**Calculated effective electron masses of crystals of four elements**

For 16 crystals of four elements we collect here the effective electron masses, obtained from calculations with PBE+U in SIESTA 5.4.2. These calculations start from structures previously relaxed with PBEsol. The mean atomic mass is included for reference. It comes from the formula, not from the calculations.

```
crystal             electron mass (mₑ)  mean atomic mass (u)
CsLiMn3O6 (C2)                   1.714                    36
KHf2BiO6 (Amm2)                  1.068                    70
CaHf2PbO6 (Pmm2)                 1.001                    70
Li4ZrTiO6 (C2)                   0.982                    22
Sr2HfTiO6 (I4/m)                 0.782                    50
Li2NbBiO6 (R3)                   0.775                    41
NaAuRe2O8 (I-4)                  0.743                    60
BaSrZr2O6 (I-42m)                0.695                    50
Ba3HfTi2O9 (P-3m1)               0.644                    55
Ba3Hf2TiO9 (P-3m1)               0.637                    64
Li2TaNbO6 (R-3)                  0.609                    38
BaSrHf2O6 (Imm2)                 0.574                    68
Ba3Al2SnO8 (Cm)                  0.455                    51
Ba2ZrSnO6 (P4/mmm)               0.391                    58
Ba2TiSnO6 (P4/mmm)               0.390                    54
Mg4ZrSnO8 (F-43m)                0.324                    31
```

No clear connection between the effective electron mass and the mean atomic mass emerges from these data. CaHf2PbO6 and Li4ZrTiO6 have almost equal effective electron mass, 1.001 mₑ and 0.982 mₑ, yet their mean atomic mass is quite different: 70 u for the first and 22 u for the second. A word of caution is in order. Such calculations do not establish that all of these crystals can be made, and some exist only on paper.